**Data set on crystals of space group P3m1 that contain carbon, with mean nearest-neighbour distance, elastic constant C12 and elastic constant C33**

For 13 crystals of space group P3m1 that contain carbon, mean nearest-neighbour distance, elastic constant C12 and elastic constant C33 were calculated with PET-OMat-S in UPET and are given in the table.

| crystal | mean nearest-neighbour distance (Å) | C12 (GPa) | C33 (GPa) |
|---|---|---|---|
| ZrMo2CN2 | 2.1804 | 183.1 | 370 |
| AlWCN | 1.9656 | 179.1 | 424 |
| Hf2TiCN2 | 2.2144 | 129.2 | 434 |
| Ti2TaSiC4 | 1.9862 | 124.7 | 225 |
| TiCrSiC3 | 1.9272 | 114.9 | 275 |
| HfNb3Mo2C3 | 2.1751 | 112.7 | 370 |
| ZrNb3Mo2C3 | 2.1781 | 110.3 | 354 |
| TiVC | 2.0604 | 100.4 | 335 |
| TiVSnC | 2.1421 | 84.2 | 224 |
| Si2SnC3 | 1.9273 | 72.8 | 417 |
| VInSnC | 2.1581 | 44.8 | 141 |
| Si5Pb3C4 | 2.0682 | 44.1 | 117 |
| Si5Ge5C2 | 2.1928 | 36.9 | 211 |

In this set, mean nearest-neighbour distance and elastic constant C33 appeared unrelated.